Calculated density and lattice parameter a for crystals of space group Pmm2

For 6 crystals of space group Pmm2 I calculated the density and lattice parameter a with revPBE, using VASP. The results are in the table. The mean atomic mass needs no calculation beyond the formula itself.

\begin{tabular}{lrrr}
\hline
crystal & density (g/cm³) & mean atomic mass (u) & a (Å) \\
\hline
TaVN2 & 10.80 & 65.0 & 2.80 \\
Ta2Nb2TeC2S & 10.02 & 91.4 & 3.12 \\
VSnPbC & 6.71 & 97.2 & 3.21 \\
YZrHf2 & 8.89 & 134.3 & 3.32 \\
VGeSnC & 5.43 & 63.6 & 3.37 \\
TiNbAl4CuRu & 5.54 & 51.7 & 3.75 \\
\hline
\end{tabular}

The lattice parameter a ranges from 2.80 Å for TaVN2 to 3.75 Å for TiNbAl4CuRu. Sorting by lattice parameter a roughly reverses the order by density, since larger lattice parameters a tend to come with lower densities. One pair that does not fit is YZrHf2 (lattice parameter a 3.32 Å, density 8.89 g/cm³) and VSnPbC (lattice parameter a 3.21 Å, density 6.71 g/cm³). The lattice parameter a of YZrHf2 is larger, and still its density is higher. I split the table: the 3 crystals that contain vanadium average 3.13 Å in lattice parameter a, the remaining ones 3.40 Å.